Computed values of refractive index at 193 nm, Grüneisen parameter and transverse speed of sound: crystals that contain nitrogen

Calculations with PBEsol in VASP 6.6.1 gave the refractive index at 193 nm, Grüneisen parameter and transverse speed of sound shown here for 6 crystals that contain nitrogen.

```
crystal    structure  refractive index at 193 nm  Grüneisen parameter at 300 K  transverse speed of sound (km/s)
Al6As5N         P31m                        1.26                          0.54                             3.372
AlN         wurtzite                        3.22                          0.74                             6.068
Al6AsN5         P31m                        2.78                          0.81                             5.126
GaN      zinc blende                        2.84                          0.85                             4.180
CdCN2           R-3m                        1.98                          1.26                             2.241
ZrN        rock salt                        2.56                          1.80                             4.620
```

Crystals with a higher refractive index at 193 nm tend to have a higher transverse speed of sound. The tendency does not hold in every case. Compare GaN and Al6AsN5: the former has the higher refractive index at 193 nm (2.84 against 2.78), but its transverse speed of sound is lower (4.180 km/s against 5.126 km/s). Across the table, the refractive index at 193 nm ranges from 1.26 for Al6As5N to 3.22 for AlN.